Defect formation energy and maximum shift of a host atom in lithium interstitials

The table lists defect formation energy and maximum shift of a host atom for 16 lithium interstitials. All values were calculated with PBEsol in the unnamed plane-wave code.

| crystal | crystal structure | defect | defect formation energy (eV) | max. shift of a host atom (Å) |
|---|---|---|---|---|
| CoF2 | P4_2/mnm | Li interstitial, −1.6% biaxial strain in the (001) plane, cell of 25 atoms | -1.383 | 0.2 |
| Ga3In2N5 | R3m | Li interstitial, cell of 31 atoms | 0.355 | 0.1 |
| Sc3InN4 | R-3m | Li interstitial, cell of 33 atoms | 2.328 | 0.3 |
| ZrHfGeSnO8 | I-4 | Li interstitial, cell of 25 atoms | 0.627 | 0.2 |
| Sc2Ga2SiO8 | C2/m | Li interstitial, cell of 40 atoms | -0.319 | 0.5 |
| SrSb2O6 | P-31m | Li interstitial, cell of 28 atoms | -0.762 | 0.2 |
| AlGaIn2O6 | P-6m2 | Li interstitial, cell of 31 atoms | 0.418 | 0.1 |
| Sc2InN3 | P-3m1 | Li interstitial, cell of 49 atoms | 2.278 | 0.3 |
| ZnHg2Te3 | C2 | Li interstitial, cell of 25 atoms | -0.599 | 0.6 |
| ThHf2O6 | P-31m | Li interstitial, cell of 28 atoms | 0.615 | 0.2 |
| Ge7Pb | Pmm2 | Li interstitial, cell of 33 atoms | -0.142 | 0.1 |
| Li6ZnAg | R-3m | Li interstitial, cell of 33 atoms | 0.847 | 1.4 |
| Si9Ge | Cm | Li interstitial, cell of 31 atoms | 0.102 | 0.1 |
| CaCO3 | R-3c | Li interstitial, cell of 41 atoms | 1.075 | 0.3 |
| Cu2O | Pn-3m | Li interstitial, cell of 25 atoms | 0.051 | 0.9 |
| Si2GeC | P-4m2 | Li interstitial, cell of 33 atoms | 0.405 | 0.1 |

Defect formation energy spans from -1.383 eV for the Li interstitial in CoF2 to 2.328 eV for the Li interstitial in Sc3InN4. So the Li interstitial in Sc3InN4 has the highest defect formation energy and the Li interstitial in CoF2 the lowest defect formation energy. In this table, maximum shift of a host atom and defect formation energy show no clear relation. Group the crystals by whether they contain nitrogen. There are 3 that do, with a mean defect formation energy of 1.654 eV. The others have a mean of 0.072 eV. All defects here are neutral. Energies refer to atoms exchanged with the pure elements.